The table below lists the mean nearest-neighbour distance and transverse speed of sound of 19 crystals that contain tin, calculated with PET-OMat-S in UPET.

```
crystal                    mean nearest-neighbour distance (Å)  transverse speed of sound (km/s)
SnPb2Te2Se (P-3m1)                                      3.1664                             1.658
AgPd2Sn (P4/mmm)                                        2.8561                             1.747
ThCoSn (P-62m)                                          2.8490                             2.128
Zr3Hf3AlSn (R-3)                                        2.8391                             2.197
Sn2Bi2Se5 (Cm)                                          2.8309                             1.587
IrSn (P6/mmm)                                           2.7634                             2.322
SrSnS2 (P2_1/c)                                         2.7545                             2.100
NiCuAgSn (Pmn2_1)                                       2.6799                             1.473
InNiAuSn (P3m1)                                         2.6475                             1.692
MgMn6Ge3Sn3 (P-6m2)                                     2.6384                             2.651
TiMnCo4Sn2 (P4/mmm)                                     2.6175                             2.966
CsSnF3 (cubic perovskite)                               2.6002                             1.917
Si6GeSn5 (P31m)                                         2.4875                             2.929
Si3Ge2Sn (Cm)                                           2.4348                             3.250
Si5Sn (P3m1)                                            2.3991                             3.871
GeSn2C (P-4m2)                                          2.3817                             2.319
Zr5SnN6 (C2/m)                                          2.2605                             3.518
Ba2TiSnO6 (Fm-3m)                                       2.1945                             3.733
SiGeSn2N4 (Pmc2_1)                                      1.9157                             3.518
```

On the whole, the higher the transverse speed of sound, the smaller the mean nearest-neighbour distance. The trend has exceptions. ThCoSn has a higher transverse speed of sound than NiCuAgSn (2.128 km/s against 1.473 km/s), yet its mean nearest-neighbour distance, 2.8490 Å, is larger than that of NiCuAgSn, 2.6799 Å. The same kind of exception appears for Zr3Hf3AlSn and InNiAuSn. With 2.197 km/s, Zr3Hf3AlSn has a higher transverse speed of sound than InNiAuSn, which has 1.692 km/s. Even so, the mean nearest-neighbour distance of Zr3Hf3AlSn (2.8391 Å) is larger than that of InNiAuSn (2.6475 Å). Of all the crystals in the table, SnPb2Te2Se has the largest mean nearest-neighbour distance (3.1664 Å) and SiGeSn2N4 has the smallest mean nearest-neighbour distance (1.9157 Å).

It should be kept in mind that such calculations cannot tell us whether every one of these crystals can actually be made. Some are known only on paper.